## Values of density, Fermi velocity, lattice parameter c and volume per atom in a set of crystals with the hcp structure

All entries in the table come from SCAN calculations in VASP and give the density, Fermi velocity, lattice parameter c and volume per atom of 8 crystals with the hcp structure.

```
crystal  density (g/cm³)  mean Fermi velocity (×10⁵ m/s)   c (Å)  volume per atom (Å³)
Lu                10.396                           3.243  5.3381                 27.95
In                 7.212                          14.014  5.2440                 26.44
Sc                 2.991                           2.356  5.1818                 24.96
Cd                 8.659                          14.103  5.6684                 21.56
Ag                10.487                          13.431  4.7224                 17.08
Zn                 7.508                          15.395  5.0270                 14.46
Co                 9.372                           3.660  4.0025                 10.44
Ni                 9.375                           3.619  4.0607                 10.40
```

Lu has the largest volume per atom (27.95 Å³) and Ni the smallest volume per atom (10.40 Å³). In most cases, the larger the lattice parameter c, the larger the volume per atom. The trend does not hold for Cd and In, among others: Cd has the larger lattice parameter c of the two (5.6684 Å against 5.2440 Å) but a smaller volume per atom (21.56 Å³ against 26.44 Å³).